Calculated density, bulk modulus and Young's modulus in crystals of space group Pmmm

Each row holds one of 14 crystals of space group Pmmm. The columns give density, bulk modulus and Young's modulus. The values come from calculations with SevenNet-0 in SevenNet 0.13.0.

| crystal | density (g/cm³) | bulk modulus (GPa) | Young's modulus (GPa) |
|---|---|---|---|
| KNaTaNbO6 | 5.52 | 181 | 253.9 |
| ZrHfSiGeO8 | 6.20 | 214 | 250.3 |
| Hf2SiSnO8 | 7.58 | 223 | 245.9 |
| FeCoNiRe | 12.80 | 250 | 204.1 |
| Nb4CN3 | 7.92 | 295 | 192.4 |
| FeCoPtRh | 13.00 | 165 | 189.7 |
| HfTa3O8 | 9.60 | 213 | 173.2 |
| Fe2NiPt | 12.36 | 131 | 159.2 |
| Fe2CoNi4Pd | 9.07 | 162 | 129.8 |
| VFeCoNi | 8.27 | 155 | 119.8 |
| InCuAgRh | 9.96 | 125 | 83.0 |
| InNiCuAg | 9.38 | 117 | 74.5 |
| Na3InO2 | 3.35 | 33 | 48.1 |
| Li2MgAg | 3.34 | 30 | 27.0 |

Of the crystals in the table, KNaTaNbO6 has the highest Young's modulus, at 253.9 GPa. The lowest Young's modulus belongs to Li2MgAg, at 27.0 GPa. The table shows a tendency. As the Young's modulus grows, the bulk modulus mostly grows as well. One exception is KNaTaNbO6. Its Young's modulus of 253.9 GPa exceeds the 192.4 GPa of Nb4CN3. Its bulk modulus, 181 GPa, is nevertheless lower than the 295 GPa of Nb4CN3. The tendency also fails for ZrHfSiGeO8 and FeCoNiRe. ZrHfSiGeO8 has the higher Young's modulus, with 250.3 GPa compared with 204.1 GPa. Its bulk modulus of 214 GPa is nonetheless lower than the value of 250 GPa for FeCoNiRe. The crystals Nb4CN3 and FeCoPtRh have nearly the same Young's modulus, 192.4 GPa and 189.7 GPa. Their bulk modulus differs clearly, with 295 GPa for Nb4CN3 and 165 GPa for FeCoPtRh.